Calculated surface energy and minimum direct gap are given here for 8 films that contain oxygen. The method is PBEsol, and the program is GPAW 26.7.0.

```
crystal         crystal structure    film  surface energy (J/m²)  minimum direct gap (eV)
AuBiO3(010)                  Ama2  13.2 Å                    0.6                      1.1
InCu3O2(100)                   P2   4.5 Å                    0.6                      0.3
MgSnO2(010)                P2_1/m   3.5 Å                    0.8                      1.8
GeTe2O6(010)               P2_1/c  10.3 Å                    0.8                      2.5
CaSnO3(0001)                  R-3  15.2 Å                    0.9                      3.2
ZrTiO4(100)                  C2/m  18.2 Å                    0.9                      3.4
Sr2ZrTiO6(100)               I4/m   5.6 Å                    1.0                      3.6
HfO2(001)                  rutile  11.2 Å                    2.1                      3.6
```

Where the surface energy is higher, the minimum direct gap is usually larger too.